# Calculated minimum optical phonon frequency, maximum zone-centre phonon frequency without LO shift, volume per atom and formation energy for crystals of space group Pnma

This table covers 6 crystals of space group Pnma. Its columns give the minimum optical phonon frequency, maximum zone-centre phonon frequency without LO shift, volume per atom and formation energy. The numbers come from r2SCAN+rVV10 calculations run in VASP.

| crystal | min. optical phonon at Γ (cm⁻¹) | max. phonon at Γ, no LO shift (cm⁻¹) | volume per atom (Å³) | formation energy (eV/atom) |
|---|---|---|---|---|
| SnTe | 18.98 | 149 | 32.371 | -0.27 |
| GeSe | 33.68 | 236 | 23.687 | -0.21 |
| GeS | 52.89 | 340 | 21.182 | -0.32 |
| Sb2Se3 | 17.31 | 231 | 27.781 | -0.29 |
| SnSe | 33.01 | 193 | 27.157 | -0.48 |
| Sc2Se3 | 61.57 | 278 | 21.090 | -1.87 |

The volume per atom is largest for SnTe. Its value is 32.371 Å³. The volume per atom is smallest for Sc2Se3. Its value is 21.090 Å³. Now compare the minimum optical phonon frequency with the volume per atom. Crystals with a higher minimum optical phonon frequency mostly have a smaller volume per atom. This is a tendency, not a strict rule. Not every crystal follows this trend. Compare SnTe with Sb2Se3. SnTe has the higher minimum optical phonon frequency of the two, 18.98 cm⁻¹ against 17.31 cm⁻¹. Yet its volume per atom is larger, 32.371 Å³ against 27.781 Å³.